Below are the maximum zone-centre phonon frequency without LO shift, elastic constant C13, mean nearest-neighbour distance and bulk modulus of 15 crystals that contain copper. Each value was computed with PET-OMAD-S in UPET.

```
crystal             max. phonon at Γ, no LO shift (cm⁻¹)  C13 (GPa)  mean nearest-neighbour distance (Å)  bulk modulus (GPa)
YCuO2 (P6_3/mmc)                                     727      89.21                                1.918               124.1
Li6ZnCu (P-6m2)                                      431      11.71                                2.711                24.0
Hf2ZnCuSi4 (P-4m2)                                   366      83.78                                2.562               128.6
ZnCuAgGeS4 (I-4)                                     357      64.76                                2.297                75.5
AlNiCu (P3m1)                                        343      78.30                                2.455               142.6
Ca2CdCuS4 (P4/mmm)                                   328      32.55                                2.708                70.2
TaNbCu6Se8 (P-42m)                                   309      16.58                                2.430                36.1
Al4CuAu (I422)                                       298      78.81                                2.606               107.5
RbCu4S3 (P4/mmm)                                     289      38.42                                2.433                48.6
ZnNiCu2 (P4/mmm)                                     259     130.13                                2.500               158.4
Cu2AgPt (R-3m)                                       234     107.79                                2.651               163.0
ZrCu2Sb2 (P-3m1)                                     227      39.24                                2.585                67.9
Cu2AuPdSn2 (I4mm)                                    196     100.20                                2.649               112.6
CuBr (wurtzite)                                      181      42.86                                2.411                53.6
In4CuAg (I422)                                       180      53.86                                2.817                65.7
```

With some exceptions, the crystals with higher bulk moduli are also those with higher elastic constants C13. AlNiCu and Cu2AuPdSn2 run against this tendency. Although the bulk modulus of AlNiCu is higher, 142.6 GPa as against 112.6 GPa, its elastic constant C13 (78.30 GPa) is lower than that of Cu2AuPdSn2 (100.20 GPa). Of the crystals listed, Cu2AgPt has the highest bulk modulus, 163.0 GPa, and Li6ZnCu has the lowest, 24.0 GPa. Such calculations leave open whether all these crystals can be made. Several of them exist only on paper.